Crystals of space group P2/m, with computed densities of states near the Fermi level

The table below lists the densities of states near the Fermi level of 10 crystals of space group P2/m, as calculated with r2SCAN in GPAW. All structures used here had been relaxed beforehand, with PBE+D3(BJ). The mean atomic mass is not a result of the calculations but follows directly from the chemical formula.

```
crystal,mean atomic mass (u),DOS within 0.2 eV of the Fermi level (states/eV per atom)
TiSnSe4,80.4,0.237
Sc4CCl4O,35.0,0.303
HfTaSe4,112.6,0.331
VInTe4,112.7,0.650
ZrHfTe2Se2,113.8,0.157
ScNbSe4,75.6,0.173
NbSnTe2Se2,104.1,0.400
TaSnSe4,102.6,0.390
HfVSe4,90.9,0.347
HfSnSe4,102.2,0.158
```

For the crystals listed here, the density of states near the Fermi level cannot be predicted from the mean atomic mass in any clear way. The crystals TaSnSe4 and HfSnSe4 have nearly the same mean atomic mass (102.6 u and 102.2 u), yet their values of density of states near the Fermi level differ clearly: 0.390 states/eV per atom against 0.158 states/eV per atom. The highest density of states near the Fermi level in the table is found for VInTe4, at 0.650 states/eV per atom, and the lowest density of states near the Fermi level for ZrHfTe2Se2, at 0.157 states/eV per atom. The calculations do not decide whether all the crystals can be made, and some of them have not been made at all.